We calculate the work function and density of states near the Fermi level of 14 films with (010) faces with r2SCAN in VASP, and the following table reports the results. The crystal structures used here come from an earlier relaxation with PBE.

| crystal | crystal structure | film | work function (eV) | DOS within 0.2 eV of the Fermi level (states/eV per atom) |
|---|---|---|---|---|
| MoGeO4(010) | Cmmm | 6.7 Å | 5.50 | 0.29 |
| TiPtSiGe(010) | Pmc2_1 | 19.6 Å | 4.83 | 0.59 |
| Rh3IrSi4(010) | – | 9 Å, Ir at the surface | 4.77 | 0.27 |
| TaNb3AsP3(010) | Cm | 5.0 Å | 4.65 | 0.71 |
| Hf3W3S2O10(010) | – | 10 Å, S at the surface | 4.34 | 0.56 |
| W3Si5Ge(010) | Fmm2 | 6.9 Å | 4.34 | 0.62 |
| HfTa2NbO8(010) | Imm2 | 7.0 Å | 4.33 | 0.31 |
| AlNiCu(010) | Imm2 | 8.3 Å | 4.32 | 0.49 |
| NbMnP(010) | Pnma | 3.6 Å | 4.27 | 0.66 |
| CoNiSi2(010) | Pmc2_1 | 11.7 Å | 4.17 | 0.45 |
| Ti2Al3Cu(010) | Cm | 7.7 Å | 4.07 | 0.88 |
| TiMoGe2(010) | P-6m2 | 7.6 Å | 4.06 | 0.75 |
| Zr2TiNbN4(010) | C2/m | 7.9 Å | 2.88 | 0.49 |
| SrPb(010) | Cmcm | 6.2 Å | 2.17 | 0.38 |

In this table the density of states near the Fermi level and the work function show no clear relation. Among these crystals, MoGeO4(010) has the largest work function, 5.50 eV, and SrPb(010) the smallest, 2.17 eV.